# Density and Debye temperature of crystals that contain vanadium

The values in the following table, the density and Debye temperature of 15 crystals that contain vanadium, were obtained from PET-OMAD-S calculations in UPET.

```
crystal     structure  density (g/cm³)  elastic Debye temperature (K)
VW3N4           P-6m2            14.09                            513
HfTaVN3          P3m1            12.36                            470
VWC            Pmn2_1            11.92                            506
TaVN             P3m1            11.59                            420
Ta2VMoC4         R-3m            11.31                            578
VPd2             Immm            10.55                            402
Zr3Hf2VN6        P3m1             9.60                            556
YNb2V4Sn6        C222             8.02                            385
Nb2VCN2          P3m1             7.64                            586
TiVGe2           Pmm2             6.87                            392
VN          NiAs type             6.42                            972
Ti3VSi2Ge2       Pmmm             5.68                            323
V3B2C            Amm2             5.42                            779
TiVSi2           Cmmm             4.80                            491
Mg3VN3           Cmcm             3.35                            658
```

In this table, the density and the Debye temperature show no clear relation to each other. A mean density of 11.75 g/cm³ belongs to the 3 crystals that contain tantalum, and one of 7.86 g/cm³ to all the others.